Below are minimum direct gap and effective electron mass for 6 crystals that contain copper, as obtained from calculations with LDA in CP2K. Prior to these calculations, all structures had been relaxed with PBEsol.

```
crystal	minimum direct gap (eV)	electron mass (mₑ)
CuScO2 (P6_3/mmc)	2.307	1.029
ScGaCu2O4 (P-3m1)	1.550	0.463
AlInCu2O4 (P-3m1)	1.370	0.521
LaCu3S3 (R-3)	1.240	0.583
Cu3BiS3 (R-3)	0.561	0.190
Cu2BrCl (Pmc2_1)	0.406	0.139
```

Where the effective electron mass is larger, the minimum direct gap is usually larger too. The tendency does not hold for LaCu3S3 compared with ScGaCu2O4. With effective electron mass values of 0.583 mₑ and 0.463 mₑ, their minimum direct gaps are 1.240 eV and 1.550 eV, so the minimum direct gap of LaCu3S3 is smaller. Of all entries, CuScO2 shows the largest effective electron mass (1.029 mₑ) and Cu2BrCl the smallest (0.139 mₑ).